## Crystals of space group Amm2 and their calculated density and mean nearest-neighbour distance

Using PET-OMat-S in UPET 0.3.1, we obtain the density and mean nearest-neighbour distance of 9 crystals of space group Amm2. The table below lists the results. Unlike the other values, the mean atomic mass follows from the formula and requires no calculation.

| crystal | density (g/cm³) | mean atomic mass (u) | mean nearest-neighbour distance (Å) |
|---|---|---|---|
| ZrHf2Al3Ni3 | 8.3 | 78.36 | 2.56 |
| Mg6PdSb | 3.6 | 46.75 | 2.89 |
| TaNb2P3 | 7.9 | 76.61 | 2.55 |
| CoNi2B3 | 7.3 | 34.79 | 1.95 |
| Cu4Au3PdSn4 | 10.8 | 118.86 | 2.70 |
| CoNi5Si2Ge | 7.9 | 53.47 | 2.35 |
| CaZrSi2 | 3.9 | 46.87 | 2.64 |
| MgCdSe2 | 4.3 | 73.66 | 2.62 |
| ZrTa7Si8 | 10.0 | 98.91 | 2.66 |

Cu4Au3PdSn4 has the highest density in the table, 10.8 g/cm³, and Mg6PdSb has the lowest, 3.6 g/cm³. The table shows a general tendency for the density to increase along with the mean atomic mass, although not in every case. CaZrSi2 and CoNi2B3 go against this tendency: CaZrSi2 has the higher mean atomic mass (46.87 u against 34.79 u), yet its density is lower (3.9 g/cm³ against 7.3 g/cm³). Heavier atoms alone would make CaZrSi2 denser than CoNi2B3. The larger room they take up, 20.2 Å³ per atom compared with 8.0 Å³, reverses this and makes CaZrSi2 the less dense of the two.